### Net spin moment per atom and formation energy of crystals of space group P6_3/mmc

Below are net spin moment per atom and formation energy of 12 crystals of space group P6_3/mmc. None of the values is measured. They were computed in GPAW with PBE. The formula determines the mean atomic mass. No calculation was involved.

```
crystal,net moment per atom (μB),mean atomic mass (u),formation energy (eV/atom)
MnInPt,1.30,122,-0.2150
KMnI3,0.00,95,-0.9467
Co3Ir,1.24,92,0.0195
MnZn3,0.79,63,-0.0016
FeNiGe,0.79,62,-0.1518
MnNiGe,0.96,62,-0.2177
Fe3Ge,1.61,60,-0.0906
TiHI,0.67,59,-0.0790
MgVAs2,0.21,56,-0.3525
BaSrMn2O6,0.60,43,-2.2056
MnSi,1.23,42,0.2654
YTiO3,0.04,37,-3.1956
```

For formation energy, MnSi leads with 0.2654 eV/atom. YTiO3 comes last with −3.1956 eV/atom. Sorting by net spin moment per atom roughly sorts by formation energy too. The crystals with a larger net spin moment per atom mostly show a higher formation energy. MnInPt goes against this trend. Its net spin moment per atom is larger than that of MnZn3, 1.30 μB against 0.79 μB. Yet its formation energy is lower, −0.2150 eV/atom against −0.0016 eV/atom.